### Work function and mean nearest-neighbour distance of films that contain tungsten

We calculated the work function and mean nearest-neighbour distance of 19 films that contain tungsten with PBEsol, using VASP. The results are collected in the table.

```
crystal,crystal structure,film,work function (eV),mean nearest-neighbour distance (Å)
WSnO4(100),Cmmm,10.2 Å,5.18,1.94
IrW(100),Pmma,11.1 Å,5.15,2.66
NbWO4(010),Cmmm,14.1 Å,4.96,1.96
Ta2WPN2(10-10),–,"9 Å, P at the surface",4.89,2.13
VW2(001),Fmmm,13.0 Å,4.89,2.59
WMo(110),CsCl type,8.9 Å,4.81,2.66
TiW2(11-20),CdI2 type,6.7 Å,4.80,2.66
WB(110),I4_1/amd,4.4 Å,4.77,2.03
NbW3(010),Cmmm,9.0 Å,4.76,2.70
WSbP(010),Cmc2_1,18.1 Å,4.73,2.47
WSiC2(11-20),P6_3mc,4.6 Å,4.68,1.87
WN(11-20),WC type,7.1 Å,4.60,2.12
VReW(001),–,"13 Å, V at the surface",4.57,2.55
W2MoN3(11-20),P-6m2,7.1 Å,4.56,2.10
WAs(110),I4_1md,5.9 Å,4.54,2.51
WMoSi2Ge2(010),–,"8 Å, Ge at the surface",4.43,2.60
NbWSi4(010),P2_1/m,6.9 Å,4.18,2.56
TaW6(001),C2/m,21.0 Å,4.15,2.69
HfWO4(010),–,"10 Å, O at the surface",3.40,1.98
```

At the top of the range for work function was WSnO4(100) with 5.18 eV. At the bottom was HfWO4(010) with 3.40 eV. Sorting the crystals by mean nearest-neighbour distance did not bring the work function into any clear order. Although their mean nearest-neighbour distances were close, 1.96 Å for NbWO4(010) and 1.98 Å for HfWO4(010), the work function differed clearly: 4.96 eV against 3.40 eV.